Calculated elastic constant C12 and band gap of crystals of space group P-43m

The elastic constant C12 and band gap of 7 crystals of space group P-43m were calculated with LDA. The program was VASP. The results are in the table.

| crystal | C12 (GPa) | band gap (eV) |
|---|---|---|
| InB3N4 | 199.0 | 3.4 |
| Cd4Te3Se | 42.6 | 0.5 |
| Si3As4 | 47.1 | 0.2 |
| Nb4GeC3 | 147.1 | 0.0 |
| Ta4GeC3 | 153.2 | 0.0 |
| In4Sb3P | 40.9 | 0.0 |
| Al4PN3 | 126.8 | 0.0 |

InB3N4 has the highest elastic constant C12 in the table, 199.0 GPa. The lowest elastic constant C12 belongs to In4Sb3P, with 40.9 GPa. Compare the band gap with the elastic constant C12. No clear pattern appears.